A data brief on point defects in crystals that contain nitrogen: maximum shift of a host atom, outward shift of the neighbours and defect formation energy

The table below gives the maximum shift of a host atom, outward shift of the neighbours and defect formation energy of 8 point defects in crystals that contain nitrogen, calculated with r2SCAN+D3(BJ) in the unnamed plane-wave code.

```
crystal,crystal structure,defect,max. shift of a host atom (Å),mean outward shift of neighbours (Å),defect formation energy (eV)
Sc5N4,R-3m,"Sc vacancy (site 3 of 3), cell of 35 atoms",0.145,0.13,1.8
Ga6As3P2N,Cm,"P-on-As antisite (site 1 of 3), cell of 36 atoms",0.061,-0.06,-0.3
Si2GeN4,Imma,"Si vacancy (4-fold site), cell of 55 atoms",0.248,0.22,11.2
Al2GaN3,Cmc2_1,"Ga-on-Al antisite (site 2 of 2), cell of 48 atoms",0.054,0.05,2.0
Hf3CN2,I4/mmm,"N-on-C antisite, cell of 30 atoms",0.021,0.01,-1.4
SiGe3Sn2N8,R3m,"Sn vacancy (4-fold site), cell of 27 atoms",0.100,0.05,8.1
Nb3CN2,P-6m2,"C vacancy, cell of 23 atoms",0.032,0.03,2.2
ZrTi4N5,C2/m,"Ti vacancy (site 1 of 2), cell of 29 atoms",0.143,0.08,3.1
```

As a rule, the outward shift of the neighbours is larger where the maximum shift of a host atom is larger, though the trend is not strict. For the P-on-As antisite in Ga6As3P2N and the C vacancy in Nb3CN2, the relation is reversed. The maximum shift of a host atom of the P-on-As antisite in Ga6As3P2N is larger (0.061 Å against 0.032 Å), but its outward shift of the neighbours is smaller (-0.06 Å against 0.03 Å). The largest maximum shift of a host atom in the table belongs to the Si vacancy in Si2GeN4, at 0.248 Å, and the smallest to the N-on-C antisite in Hf3CN2, at 0.021 Å.

Each defect is neutral, and its energy is computed for atoms exchanged with the pure elements.